Calculations with vdW-DF, carried out in SIESTA, gave the bulk modulus, shear modulus and band gap of 8 crystals with the cubic perovskite structure shown in the table.

```
crystal  bulk modulus (GPa)  shear modulus (GPa)  band gap (eV)
PbZrO3               146.46                 76.0          2.345
HfPbO3               154.02                 84.5          2.427
PbTiO3               165.20                 89.4          1.738
KTaO3                176.15                123.2          2.058
MgTaO3               183.66                 39.9          0.000
TaCdO3               187.64                 60.2          0.000
TaZnO3               191.91                 63.3          0.000
TaHgO3               193.62                 68.1          0.000
```

For the 3 crystals that contain lead, the band gap averaged 2.170 eV. The other crystals averaged 0.412 eV. A tendency was seen for the band gap to be smaller in crystals with a higher bulk modulus. Compared with PbZrO3, HfPbO3 had a higher bulk modulus (154.02 GPa against 146.46 GPa) but a larger band gap (2.427 eV against 2.345 eV), contrary to the trend.